Crystals of four elements and their minimum direct gap and effective electron mass

For 8 crystals of four elements we compute the minimum direct gap and effective electron mass with PBEsol+U, using SIESTA 5.4.2, and collect the results in the table below. A relaxation with PBEsol precedes these calculations and fixes the crystal structures. The formula of each crystal fixes its mean atomic mass, so this column is not a computed result.

| crystal | structure | minimum direct gap (eV) | mean atomic mass (u) | electron mass (mₑ) |
|---|---|---|---|---|
| BaTi2PbO6 | Amm2 | 2.70 | 53.6 | 0.80 |
| Ba3Ti2SnO9 | P4/mmm | 2.30 | 51.4 | 0.68 |
| ScIn2Cu3O6 | C2/m | 1.67 | 46.8 | 0.48 |
| ScInCu2O4 | C2/m | 1.47 | 43.9 | 0.47 |
| ScGaCu2O4 | C2/m | 1.67 | 38.2 | 0.46 |
| KLaTi2O6 | Pmm2 | 2.50 | 37.0 | 0.66 |
| ScAlCu2O4 | C2/m | 2.35 | 32.9 | 0.60 |
| Mg2SeSO8 | Amm2 | 3.46 | 24.0 | 0.65 |

The effective electron mass and the minimum direct gap largely move together: where the effective electron mass is larger, the minimum direct gap is usually larger too. One exception concerns Ba3Ti2SnO9 and Mg2SeSO8: Ba3Ti2SnO9 has the larger effective electron mass, 0.68 mₑ compared with 0.65 mₑ, but its minimum direct gap, 2.30 eV, is smaller than the 3.46 eV of Mg2SeSO8.